# Table of maximum atomic spin moment, density of states near the Fermi level and substitution energy for point defects in crystals that contain cobalt

Calculated values of maximum atomic spin moment, density of states near the Fermi level and substitution energy are given for 7 point defects in crystals that contain cobalt. All calculations were carried out in the unnamed code at the PBEsol level.

| crystal | crystal structure | defect | max. spin moment of an atom (μB) | DOS within 0.4 eV of the Fermi level (states/eV per atom) | substitution energy (eV) |
|---|---|---|---|---|---|
| FeCo3Ni3Pt | P-4m2 | Al-doped, cell of 32 atoms | 2.649 | 1.079 | −1.52 |
| Co | hcp | As-doped, cell of 36 atoms | 1.673 | 0.991 | −0.34 |
| Fe8Co3Ni | Pm-3m | In-doped, cell of 24 atoms | 2.677 | 0.871 | −0.41 |
| HfCoNiSi2 | I-4m2 | Cu-doped, cell of 25 atoms | 0.000 | 0.652 | 1.87 |
| Al4CoNi3 | P4/mmm | Au-doped, cell of 64 atoms | 0.496 | 0.510 | 1.05 |
| Al3Co | P4/mmm | Mn-doped, cell of 32 atoms | 1.828 | 0.499 | 0.90 |
| CoSbS | Pmn2_1 | Mn-doped, cell of 24 atoms | 1.319 | 0.331 | 0.41 |

Of the crystals listed, In-doped Fe8Co3Ni has the largest maximum atomic spin moment, 2.677 μB, and Cu-doped HfCoNiSi2 has the smallest maximum atomic spin moment, 0.000 μB. In general, the maximum atomic spin moment is smaller where the substitution energy is higher. A counterexample is In-doped Fe8Co3Ni, whose substitution energy (−0.41 eV) is higher than that of Al-doped FeCo3Ni3Pt (−1.52 eV) but whose maximum atomic spin moment (2.677 μB) is larger than the value for Al-doped FeCo3Ni3Pt (2.649 μB). Energies are given for neutral defects, with the pure elements as reference for the exchanged atoms.